Each of the 17 point defects in crystals that contain oxygen in the table has been treated with PBEsol in VASP 6.6.1, and the distance to the site's neighbours and change in volume per atom given there are the results of these calculations.

```
crystal,crystal structure,defect,mean distance to neighbours (Å),change in volume (%)
MnAg2SiO4,P-3m1,"25% Pb, +3% biaxial strain in the (0001) plane",2.9561,2.0
SrSnCO,P3m1,"Cl-doped, cell of 36 atoms",2.7197,3.5
La5LuO9,Cm,5.56% N,2.4523,0.3
Ca3SiO,Imma,12.5% N,2.3152,0.5
NiO,R-3m,"Sb-doped, cell of 28 atoms",2.2576,5.0
BaBiO3,C2/m,8.33% N,2.1377,-1.2
MnHO2,P2_1/c,25% Zn,2.0958,-5.5
Sr2MgSO6,Fm-3m,"Cu-doped, cell of 40 atoms",2.0862,0.6
MgZn2In2O6,R3m,16.7% N,2.0663,-1.1
CrFeO3,R-3,"Pt-doped, cell of 40 atoms",2.0211,1.6
MgZn4O5,R3m,20% N,2.0152,1.7
ZrHf3O8,Amm2,"Nb-doped, cell of 24 atoms",2.0020,-0.5
Ag2CO3,P2_1/m,"Mg-doped, cell of 36 atoms",1.9995,0.5
Ga3InO6,R3,"Ge-doped, cell of 40 atoms",1.9667,1.1
Ir3WO8,R-3,6.25% N,1.9035,0.1
W3MoO12,P4,4.17% N,1.8077,0.7
K3Mo2IO7,P6_3/mmc,"W-doped, cell of 26 atoms",1.7949,0.4
```

The distance to the site's neighbours gives little indication of the change in volume per atom here. Of the crystals listed, Sb-doped NiO has the largest change in volume per atom, at 5.0 %, and MnHO2 with 25% Zn the smallest, at -5.5 %. Similar as they are in distance to the site's neighbours (2.0958 Å for MnHO2 with 25% Zn, 2.0663 Å for MgZn2In2O6 with 16.7% N), these two crystals are far apart in change in volume per atom (-5.5 % and -1.1 %).